### Scandium vacancies, outward shift of the neighbours, maximum shift of a host atom and defect formation energy from calculation

For 19 scandium vacancies, outward shift of the neighbours, maximum shift of a host atom and defect formation energy were computed at the SevenNet-l3i5 level using SevenNet and are summarized in the table.

<table>
<tr><th>crystal</th><th>crystal structure</th><th>defect</th><th>mean outward shift of neighbours (Å)</th><th>max. shift of a host atom (Å)</th><th>defect formation energy (eV)</th></tr>
<tr><td>Sc6In2O</td><td>Fm-3m</td><td>Sc vacancy, cell of 35 atoms</td><td>0.019</td><td>0.2</td><td>1.2</td></tr>
<tr><td>Sc5Si3</td><td>P6_3/mcm</td><td>Sc vacancy (15-fold site), cell of 31 atoms</td><td>0.020</td><td>0.2</td><td>1.6</td></tr>
<tr><td>ScAu3</td><td>P6_3/mmc</td><td>Sc vacancy, cell of 23 atoms</td><td>-0.012</td><td>0.0</td><td>2.7</td></tr>
<tr><td>Sc6AlGaC2</td><td>P4/mmm</td><td>Sc vacancy (site 1 of 3), cell of 29 atoms</td><td>0.045</td><td>0.1</td><td>3.5</td></tr>
<tr><td>Sc2MnSe4</td><td>spinel</td><td>Sc vacancy, cell of 27 atoms</td><td>-0.042</td><td>0.2</td><td>5.9</td></tr>
<tr><td>Sc6AlInN8</td><td>Pmmm</td><td>Sc vacancy (site 3 of 3), cell of 31 atoms</td><td>0.151</td><td>0.2</td><td>6.5</td></tr>
<tr><td>Sc2AlIn3N6</td><td>Pm</td><td>Sc vacancy (site 1 of 2), cell of 23 atoms</td><td>0.153</td><td>0.2</td><td>6.7</td></tr>
<tr><td>Sc3InN4</td><td>C2/m</td><td>Sc vacancy (site 2 of 4), cell of 31 atoms</td><td>0.144</td><td>0.2</td><td>7.1</td></tr>
<tr><td>ScInN2</td><td>P2/m</td><td>Sc vacancy (site 2 of 2), cell of 23 atoms</td><td>0.129</td><td>0.1</td><td>7.1</td></tr>
<tr><td>Sc3AlN4</td><td>C2/m</td><td>Sc vacancy (site 2 of 2), cell of 31 atoms</td><td>0.159</td><td>0.2</td><td>7.3</td></tr>
<tr><td>Sc5GaN6</td><td>P-3m1</td><td>Sc vacancy (site 3 of 3), cell of 47 atoms</td><td>0.130</td><td>0.1</td><td>7.6</td></tr>
<tr><td>ScN</td><td>rock salt</td><td>Sc vacancy, cell of 31 atoms</td><td>0.117</td><td>0.1</td><td>8.4</td></tr>
<tr><td>YSc2N3</td><td>C2/m</td><td>Sc vacancy (site 1 of 3), cell of 23 atoms</td><td>0.140</td><td>0.1</td><td>9.1</td></tr>
<tr><td>ScInCu2O4</td><td>P-3m1</td><td>Sc vacancy, cell of 31 atoms</td><td>0.228</td><td>0.3</td><td>10.4</td></tr>
<tr><td>Sc2AlGaO6</td><td>Cm</td><td>Sc vacancy (6-fold site), cell of 29 atoms</td><td>0.192</td><td>0.3</td><td>10.9</td></tr>
<tr><td>Sc2O3</td><td>C2/m</td><td>Sc vacancy (site 3 of 3), cell of 44 atoms</td><td>0.182</td><td>0.2</td><td>11.6</td></tr>
<tr><td>ScAl2GaO6</td><td>R3</td><td>Sc vacancy, cell of 39 atoms</td><td>0.102</td><td>0.2</td><td>11.9</td></tr>
<tr><td>ScGa2InO6</td><td>R3</td><td>Sc vacancy, cell of 39 atoms</td><td>0.148</td><td>0.4</td><td>12.2</td></tr>
<tr><td>ScTaO4</td><td>Cmmm</td><td>Sc vacancy, cell of 23 atoms</td><td>0.169</td><td>0.6</td><td>13.5</td></tr>
</table>

The data show a general trend of outward shift of the neighbours rising with defect formation energy. The Sc vacancy in ScAl2GaO6 deviates from this trend: its defect formation energy (11.9 eV) exceeds that of the Sc vacancy in Sc2AlIn3N6 (6.7 eV), yet its outward shift of the neighbours (0.102 Å) is smaller than that of the Sc vacancy in Sc2AlIn3N6 (0.153 Å).

The defects considered carry no charge, and the elemental phases serve as the source and sink of exchanged atoms.